## Density and volume per atom: calculated values for crystals that contain nitrogen

This table gives calculated values of the density and volume per atom for 11 crystals that contain nitrogen, obtained with PET-MAD-S 1.6+D3(BJ) in UPET 0.3.1. The mean atomic mass is obtained from the formula alone and is not an outcome of the calculations.

| crystal | structure | density (g/cm³) | volume per atom (Å³) | mean atomic mass (u) |
|---|---|---|---|---|
| Ti4AlN3 | P6_3/mmc | 4.87 | 11.1 | 33 |
| TeH4CN2 | P2_12_12 | 2.48 | 14.3 | 21 |
| Sc4AlN5 | C2/m | 4.35 | 10.6 | 28 |
| KNO3 | R3m | 2.33 | 14.4 | 20 |
| Al2InN3 | P6_3mc | 4.88 | 11.9 | 35 |
| GaB3AsN3 | Cm | 3.74 | 12.2 | 27 |
| Sc2InN3 | I4/mmm | 5.88 | 11.6 | 41 |
| AlN | zinc blende | 3.29 | 10.3 | 20 |
| Sr2H3Se6N | P-62m | 4.33 | 21.3 | 56 |
| Hf2Si3GeN8 | Pm | 6.04 | 12.3 | 45 |
| HfSi5N8 | Pm | 4.52 | 11.3 | 31 |

No crystal in the table exceeds the volume per atom of Sr2H3Se6N, which is 21.3 Å³, and none falls below that of AlN, which is 10.3 Å³. Knowing the volume per atom of a crystal in this table does not allow a useful estimate of its density. Density is the mean atomic mass divided by the volume per atom. With the mass in u and the volume in Å³, multiplying the quotient by 1.6605 gives the density in g/cm³. Of the crystals in the table, 4 contain aluminium. Their mean volume per atom is 11.0 Å³, against 13.9 Å³ for the remaining crystals. GaB3AsN3 and Hf2Si3GeN8 have nearly the same volume per atom (12.2 Å³ and 12.3 Å³) but clearly different densities (3.74 g/cm³ and 6.04 g/cm³).